Table of Fermi velocity and density of states near the Fermi level for crystals of three elements

Below are Fermi velocity and density of states near the Fermi level for 17 crystals of three elements. All numbers come from PBEsol calculations run in VASP 6.6.1.

| crystal | structure | mean Fermi velocity (×10⁵ m/s) | DOS within 0.2 eV of the Fermi level (states/eV per atom) |
|---|---|---|---|
| HoPtSb | half-Heusler | 0.86 | 2.111 |
| MnGaRh2 | Heusler | 2.18 | 0.641 |
| VFeC | P3m1 | 2.21 | 1.031 |
| CoNi2Cu | P2/m | 2.37 | 1.314 |
| HfTiSi | half-Heusler | 2.81 | 1.347 |
| HfCo2W | P4/mmm | 2.99 | 0.958 |
| FePd2Pt | F-43m | 2.99 | 0.799 |
| NiAgRu2 | P4/mmm | 3.19 | 1.283 |
| Cd2AsI | P3m1 | 4.37 | 0.154 |
| TiCdBi2 | R-3m | 4.91 | 0.721 |
| TaMoN | P3m1 | 5.59 | 0.611 |
| CuAsO2 | P4mm | 5.86 | 0.273 |
| LaZnPt2 | P4/mmm | 6.25 | 0.413 |
| NiPdBi2 | P-3m1 | 6.66 | 0.577 |
| Ga2PCl | R-3m | 6.76 | 0.342 |
| Hg2AsCl | P3m1 | 6.78 | 0.278 |
| In2BiBr | Imm2 | 7.02 | 0.301 |

- The density of states near the Fermi level ranges from 0.154 states/eV per atom for Cd2AsI to 2.111 states/eV per atom for HoPtSb.
- Sorting by density of states near the Fermi level puts the crystals roughly, but not strictly, in order of falling Fermi velocity.
- NiAgRu2 and MnGaRh2 go against this: NiAgRu2 has the higher density of states near the Fermi level (1.283 states/eV per atom against 0.641 states/eV per atom), yet its Fermi velocity is higher, 3.19 ×10⁵ m/s against 2.18 ×10⁵ m/s.
- Averaged over the 3 crystals that contain arsenic, the density of states near the Fermi level is 0.235 states/eV per atom, against 0.889 states/eV per atom for the rest.